r2SCAN+D3(BJ) calculations with VASP were performed for 10 crystals that contain tellurium, and the resulting effective electron mass, band gap and formation energy are given in the table. The mean atomic mass column is determined by the formula of each crystal, not by the calculations.

| crystal | structure | electron mass (mₑ) | band gap (eV) | mean atomic mass (u) | formation energy (eV/atom) |
|---|---|---|---|---|---|
| In2TeSe | P-6m2 | 0.1 | 0.400 | 109.05 | -0.54 |
| Bi2Sb4Te9 | Cm | 0.1 | 0.417 | 136.89 | -0.18 |
| Sb4Te2SeS3 | Pm | 0.3 | 0.540 | 91.74 | -0.25 |
| Sb8Te5SeS6 | Pm | 0.3 | 0.562 | 94.17 | -0.23 |
| In2TeSe | P6_3mc | 0.1 | 0.582 | 109.05 | -0.54 |
| ScBiSb2Te6 | R3m | 0.2 | 0.702 | 126.31 | -0.48 |
| Sc3SbTe4Se2 | Pm | 0.7 | 0.817 | 92.50 | -1.24 |
| W3MoTe2Se6 | Pmm2 | 0.6 | 0.901 | 114.71 | -0.50 |
| TeH8C13 | P2/c | 6.7 | 2.256 | 13.26 | 0.04 |
| Hg2TeO3 | Pma2 | 0.7 | 2.300 | 96.13 | -0.71 |

A close match in band gap between TeH8C13 (2.256 eV) and Hg2TeO3 (2.300 eV) is not reflected in the effective electron mass, which amounts to 6.7 mₑ and 0.7 mₑ, respectively. Crystals with a larger band gap tend to show a larger effective electron mass as well. One counterexample is found in In2TeSe (P6_3mc), whose band gap is larger than that of Sb4Te2SeS3 (0.582 eV against 0.540 eV) while its effective electron mass is smaller (0.1 mₑ against 0.3 mₑ).

Whether all of these crystals can be synthesised is not established by calculations of this kind, and some are known only in theory.